# Volume per atom, band gap and density computed for crystals that contain boron

For 8 crystals that contain boron, the table gives the volume per atom, band gap and density as calculated in GPAW at the SCAN level.

```
crystal            volume per atom (Å³)  band gap (eV)  density (g/cm³)
HfB2 (P6/mmm)                     9.762           0.00             11.3
YRh3B (Pm-3m)                    14.469           0.00              9.4
YAg3B (Pm-3m)                    17.498           0.00              8.0
ZrB2 (P6/mmm)                    10.205           0.00              6.1
BAs (zinc blende)                13.611           1.41              5.2
Al3BSb2As2 (Pmm2)                23.227           0.19              4.3
B2AsP (P3m1)                     12.605           1.26              4.2
GaBP2 (P3m1)                     15.904           0.60              3.7
```

Compared pair by pair, the crystal whose density is higher usually has the smaller band gap. BAs and GaBP2 run counter to this tendency. The density of BAs (5.2 g/cm³) exceeds that of GaBP2 (3.7 g/cm³), whereas the band gap of BAs (1.41 eV) is larger than that of GaBP2 (0.60 eV). Of all entries, HfB2 has the highest density (11.3 g/cm³) and GaBP2 the lowest density (3.7 g/cm³).